Gallium-doped crystals, calculated substitution energy, distance to the site's neighbours and change in volume per atom

Listed here are 7 gallium-doped crystals and their substitution energy, distance to the site's neighbours and change in volume per atom, each value calculated by UPET with PET-OMat-S.

```
crystal,crystal structure,defect,substitution energy (eV),mean distance to neighbours (Å),change in volume (%)
SrAlSi,P-6m2,"Ga-doped, cell of 24 atoms",-0.06,2.474,1.108
SiGe5,P3m1,"Ga-doped, cell of 24 atoms",0.08,2.466,0.778
Si6Ge5C,Cm,"Ga-doped, cell of 36 atoms",0.12,2.418,0.595
Si3Sn,P-4m2,"Ga-doped, cell of 32 atoms",0.04,2.527,0.562
SiGe2,Pmn2_1,"Ga-doped, cell of 24 atoms",0.26,2.447,0.149
NbN,NiAs type,"Ga-doped, cell of 48 atoms",3.05,2.290,0.051
CdAl2O4,spinel,"Ga-doped, cell of 56 atoms",-1.15,1.904,-1.593
```

Substitution energy spans from -1.15 eV for Ga-doped CdAl2O4 to 3.05 eV for Ga-doped NbN. Between distance to the site's neighbours and substitution energy the table shows no evident link. All defects are neutral, with energies referred to atoms exchanged with the pure elements.